# Minimum direct gaps of crystals that contain oxygen

We calculated the minimum direct gaps of 12 crystals that contain oxygen with PBEsol, using Quantum ESPRESSO, and list them in the table. Only the mean atomic mass is not a calculated result. It is obtained from the formula.

<table>
<tr><th>crystal</th><th>structure</th><th>mean atomic mass (u)</th><th>minimum direct gap (eV)</th></tr>
<tr><td>Ca2SiO4</td><td>P-3m1</td><td>24.61</td><td>4.21</td></tr>
<tr><td>Ca6TiO8</td><td>Fm-3m</td><td>27.76</td><td>3.51</td></tr>
<tr><td>Hf3TiO8</td><td>P-43m</td><td>59.28</td><td>3.50</td></tr>
<tr><td>SrHf2PbO6</td><td>I-42m</td><td>74.78</td><td>3.45</td></tr>
<tr><td>TeO2</td><td>P2_12_12_1</td><td>53.20</td><td>2.96</td></tr>
<tr><td>Ba2SrZr2Nb2O12</td><td>R-3m</td><td>48.55</td><td>2.17</td></tr>
<tr><td>LaIn2PO6</td><td>P-3m1</td><td>49.55</td><td>1.93</td></tr>
<tr><td>Hf2TiSnO8</td><td>Immm</td><td>54.30</td><td>1.89</td></tr>
<tr><td>ScZr2AuO6</td><td>Pmm2</td><td>52.04</td><td>1.76</td></tr>
<tr><td>MgZn2O3</td><td>Cmc2_1</td><td>33.84</td><td>1.44</td></tr>
<tr><td>Zn2Sn3O8</td><td>P6_3mc</td><td>47.30</td><td>1.41</td></tr>
<tr><td>HfWO5</td><td>Pmma</td><td>63.19</td><td>0.18</td></tr>
</table>

Of the crystals in the table, Ca2SiO4 has the largest minimum direct gap, at 4.21 eV, while HfWO5 has the smallest, at 0.18 eV. For these crystals, there is no evident connection between the mean atomic mass and the minimum direct gap.